**Values of longitudinal speed of sound, elastic constant C44 and minimum optical phonon frequency in crystals with the fluorite structure**

The table lists the longitudinal speed of sound, elastic constant C44 and minimum optical phonon frequency of 9 crystals with the fluorite structure. All values come from calculations with PBE in Quantum ESPRESSO.

\begin{tabular}{lrrr}
\hline
crystal & longitudinal speed of sound (km/s) & C44 (GPa) & min. optical phonon at Γ (cm⁻¹) \\
\hline
CaF2 & 6.446 & 29 & 229.57 \\
CdF2 & 4.636 & 17 & 196.45 \\
BaF2 & 4.258 & 23 & 164.86 \\
SrCl2 & 4.124 & 8 & 125.90 \\
LiGa2 & 3.099 & 7 & 102.87 \\
SrBr2 & 3.211 & 5 & 95.10 \\
BaBr2 & 2.949 & 7 & 86.08 \\
BaI2 & 2.510 & 4 & 70.84 \\
PbCl2 & 3.154 & 7 & 61.30 \\
\hline
\end{tabular}

As a rule, the minimum optical phonon frequency is higher where the longitudinal speed of sound is higher, with some exceptions. Against the trend, the minimum optical phonon frequency of PbCl2 is lower than that of BaBr2, 61.30 cm⁻¹ against 86.08 cm⁻¹, although its longitudinal speed of sound is higher, 3.154 km/s against 2.949 km/s. The 3 crystals that contain fluorine have a mean minimum optical phonon frequency of 196.96 cm⁻¹, the others a mean of 90.35 cm⁻¹.